Computed mean nearest-neighbour distance and Young's modulus of crystals of three elements

Using VASP with PW91, we computed the mean nearest-neighbour distance and Young's modulus of 12 crystals of three elements. The results are listed in the table. The column with the mean atomic mass was added from the formulas and was not an output of the calculations.

| crystal | mean nearest-neighbour distance (Å) | Young's modulus (GPa) | mean atomic mass (u) |
|---|---|---|---|
| ZrHf3N4 (Pm-3m) | 2.277 | 394.5 | 85.34 |
| ScInN2 (P4/mmm) | 2.301 | 278.4 | 46.95 |
| GeSnO4 (Cmmm) | 1.957 | 258.5 | 42.56 |
| Nb6AlIr (Pm-3) | 2.656 | 227.2 | 97.08 |
| GeSn4C3 (P-43m) | 2.309 | 132.7 | 72.94 |
| Si6GeSn (R3m) | 2.424 | 126.1 | 44.98 |
| AlGa2As3 (I-4m2) | 2.483 | 100.7 | 65.20 |
| AlGa2Sb3 (I-4m2) | 2.692 | 71.7 | 88.62 |
| SnPbTe2 (P4/mmm) | 3.245 | 64.7 | 145.28 |
| CsCdCl3 (cubic perovskite) | 2.881 | 37.0 | 70.33 |
| RbCdCl3 (cubic perovskite) | 2.858 | 34.8 | 60.85 |
| KCdCl3 (cubic perovskite) | 2.845 | 33.2 | 51.57 |

The Young's modulus ranged from 33.2 GPa for KCdCl3 to 394.5 GPa for ZrHf3N4. I found that a higher Young's modulus usually went together with a smaller mean nearest-neighbour distance. This did not hold for SnPbTe2 and KCdCl3. The Young's modulus of SnPbTe2 was higher, 64.7 GPa against 33.2 GPa, yet its mean nearest-neighbour distance was larger, 3.245 Å against 2.845 Å. The series KCdCl3 33.2 GPa, RbCdCl3 34.8 GPa, CsCdCl3 37.0 GPa replaced one element by the member below it in the same group, and each replacement raised the Young's modulus. The mean Young's modulus was 35.0 GPa for the 3 crystals that contain cadmium and 183.8 GPa for the remaining ones.